## Listing of lattice parameter c and mean nearest-neighbour distance for crystals of space group Cmcm that contain silicon

The table lists lattice parameter c and mean nearest-neighbour distance for 6 crystals of space group Cmcm that contain silicon, calculated with r2SCAN-L in VASP. The formula alone fixes the mean atomic mass, so no calculation enters that column.

```
crystal   c (Å)  mean atomic mass (u)  mean nearest-neighbour distance (Å)
TaSi2    3.5513                  79.0                                2.514
MoSi2    4.1132                  50.7                                2.587
NbSi2    3.5622                  49.7                                2.514
ZrSi2    3.6605                  49.1                                2.569
VSi2     3.5132                  35.7                                2.443
TiSi2    3.5604                  34.7                                2.486
```

Crystals with a larger lattice parameter c tend to have a larger mean nearest-neighbour distance as well. Not every pair follows the rule. The lattice parameter c of TiSi2 is larger than that of TaSi2, 3.5604 Å against 3.5513 Å, yet its mean nearest-neighbour distance, 2.486 Å, is smaller than that of TaSi2, 2.514 Å. The lattice parameter c follows no single direction through the series VSi2 3.5132 Å, NbSi2 3.5622 Å, TaSi2 3.5513 Å.